The table lists the formation energy, density of states near the Fermi level and mean nearest-neighbour distance of 19 crystals that contain carbon, as calculated with PBE in Quantum ESPRESSO.

```
crystal	formation energy (eV/atom)	DOS within 0.2 eV of the Fermi level (states/eV per atom)	mean nearest-neighbour distance (Å)
Li6CO (P-6m2)	-0.364	0.11	2.094
ZrHf2C3 (P-3m1)	-0.970	0.14	2.332
Li2Be2TeC (P4mm)	-0.085	0.17	2.136
Ta2C (CdI2 type)	-0.654	0.23	2.195
Ta2NbCN2 (Amm2)	-0.913	0.24	2.108
GePb2C (R3m)	0.986	0.27	2.448
Nb2CO (R-3m)	-1.198	0.30	2.209
NbMo2CN2 (P-6m2)	-0.617	0.31	2.198
TiNb2C3 (Immm)	-0.740	0.33	2.201
Nb2AlC (P6_3/mmc)	-0.584	0.41	2.358
Nb5C2N3 (Immm)	-0.866	0.42	2.198
Ta3C2 (R3m)	-0.572	0.43	2.180
Ta3VMoC5 (R3m)	-0.455	0.45	2.189
TiWCN (P4/mmm)	-0.585	0.47	2.147
YNi2B2C (I4/mmm)	-0.537	0.50	1.861
MoPC (Pmm2)	0.602	0.50	1.849
Nb2VCN2 (P-3m1)	-0.848	0.63	2.149
TaVMoC2 (R3m)	-0.427	0.65	2.118
Ti4Mo2CN (P-3m1)	-0.611	0.91	2.289
```

The density of states near the Fermi level and the mean nearest-neighbour distance vary largely independently of each other in the table. Among the crystals listed, Ti4Mo2CN has the highest density of states near the Fermi level, at 0.91 states/eV per atom, and Li6CO the lowest, at 0.11 states/eV per atom. A mean density of states near the Fermi level of 0.56 states/eV per atom is found for the 5 crystals that contain molybdenum. The others average 0.33 states/eV per atom.